Band gap, density and bulk modulus of crystals of space group P6_3/mmc

For 11 crystals of space group P6_3/mmc, the band gap, density and bulk modulus were calculated with r2SCAN+rVV10, using the unnamed plane-wave code, and the results are collected in the following table.

```
crystal  band gap (eV)  density (g/cm³)  bulk modulus (GPa)
CrB2             0.000              5.3               300.7
TaB2             0.000             11.6               298.2
VB2              0.000              4.9               277.5
TaC              0.000             12.3               270.9
Si               0.562              2.3                98.4
Pb3BPO3          0.000              8.2                57.1
Ba3BPO3          1.682              4.7                50.9
MoSe2            0.985              6.8                49.9
GaP              0.895              3.4                43.0
InSe             0.850              5.4                27.9
InTe             0.663              5.6                22.7
```

On the whole, the crystals with the higher bulk modulus are those with the smaller band gap. Not every pair follows this pattern. For Ba3BPO3 the bulk modulus is 50.9 GPa and for InTe it is 22.7 GPa, so Ba3BPO3 has the higher bulk modulus, yet the band gap of Ba3BPO3, 1.682 eV, is larger than the 0.663 eV of InTe.